Crystals that contain zinc and their effective hole mass and minimum direct gap

The following table collects calculated values of the effective hole mass and minimum direct gap for 9 crystals that contain zinc. Each value was obtained with WC, as implemented in GPAW. Structural relaxation preceded these calculations and was done with PBEsol.

\begin{tabular}{lrrr}
\hline
crystal & structure & hole mass (mₑ) & minimum direct gap (eV) \\
\hline
ZnCd2Te2Se & I-4m2 & 0.1 & 0.57 \\
Zn2HgS3 & P3m1 & 0.3 & 0.62 \\
ZnPbTeSe & P3m1 & 0.3 & 0.94 \\
ZnBe2Cd3Se6 & P1 & 0.3 & 1.23 \\
HfZnCu2Se4 & I-4 & 0.6 & 1.33 \\
Zn2Pb2SeS3 & P3m1 & 0.5 & 1.44 \\
MgZnSn2O6 & R3 & 2.0 & 2.06 \\
ZnS & P6\_3mc & 0.4 & 2.08 \\
NaZnHBr2 & Pmmm & 0.8 & 2.35 \\
\hline
\end{tabular}

The effective hole mass ranges from 0.1 mₑ for ZnCd2Te2Se to 2.0 mₑ for MgZnSn2O6. Where the minimum direct gap is larger, the effective hole mass is mostly larger too. The tendency does not hold for ZnS and HfZnCu2Se4: ZnS has the larger minimum direct gap, 2.08 eV against 1.33 eV, but a smaller effective hole mass, 0.4 mₑ against 0.6 mₑ. With minimum direct gaps of 2.06 eV and 2.08 eV, MgZnSn2O6 and ZnS are close in minimum direct gap. In effective hole mass they are far apart, at 2.0 mₑ and 0.4 mₑ. Averaged over the 5 crystals that contain selenium, the effective hole mass is 0.4 mₑ. The remaining crystals average 0.9 mₑ.